Computed elastic constant C44, elastic constant C13 and Young's modulus across crystals of space group R3m

We calculated the elastic constant C44, elastic constant C13 and Young's modulus for 14 crystals of space group R3m using PBE in the unnamed plane-wave code, and the results are gathered in the table.

| crystal | C44 (GPa) | C13 (GPa) | Young's modulus (GPa) |
|---|---|---|---|
| YSc3AlN5 | 128 | 87 | 315 |
| Si4SnC5 | 125 | 56 | 356 |
| Ge2SnN4 | 108 | 78 | 291 |
| SiSnC2 | 98 | 58 | 276 |
| GaBP2 | 72 | 44 | 186 |
| V2MnCoBi2 | 50 | 115 | 85 |
| TiZnCO | 30 | 55 | 96 |
| In5AsP4 | 26 | 31 | 76 |
| GaInSbP | 26 | 25 | 75 |
| Al2TeC | 23 | 22 | 95 |
| In2CS | 20 | 29 | 74 |
| TiZnCS | 18 | 31 | 72 |
| AlCuSeS | 15 | 12 | 55 |
| InAuSb2 | 2 | 40 | 10 |

The Young's modulus spans a range from 10 GPa for InAuSb2 up to 356 GPa for Si4SnC5, which mark the lowest and highest values in the set. Looking down the table, you will see that a higher Young's modulus mostly comes with a higher elastic constant C44, although not in every case.

There are exceptions, In5AsP4 among them. Its elastic constant C44 (26 GPa) is higher than that of Al2TeC (23 GPa), while its Young's modulus (76 GPa) is lower than that of Al2TeC (95 GPa). Among these crystals, 3 contain tin. Their mean Young's modulus is 308 GPa, while the rest have a mean Young's modulus of 104 GPa.